### Comparison of ionisation energy and band gap across films that contain sulfur

Below are the ionisation energy and band gap of 7 films that contain sulfur. Every value was computed with LAK using VASP 6.6.1. Before these calculations, all structures had been relaxed using PBEsol.

```
crystal,crystal structure,film,ionisation energy (eV),band gap (eV)
KCu3S2(100),C2/m,13.2 Å,3.402,0.50
Mg2ZnCdS4(11-20),R-3m,5.5 Å,4.812,0.45
AgBi2S3Cl(010),P2_1/m,9.9 Å,5.383,1.51
Ag2GeS3(100),Cmc2_1,17.5 Å,5.833,1.52
GaInS2(100),Pmn2_1,3.8 Å,5.886,1.55
Cd2SeS(11-20),P3m1,10.5 Å,6.235,2.21
Zn3HgS4(010),Cm,9.6 Å,6.264,2.50
```

Broadly speaking, crystals whose ionisation energy is higher mostly have a larger band gap too. Comparing Mg2ZnCdS4(11-20) and KCu3S2(100) shows an exception. The ionisation energy is higher for Mg2ZnCdS4(11-20) (4.812 eV) than for KCu3S2(100) (3.402 eV). The band gap, however, is smaller for Mg2ZnCdS4(11-20) (0.45 eV) than for KCu3S2(100) (0.50 eV).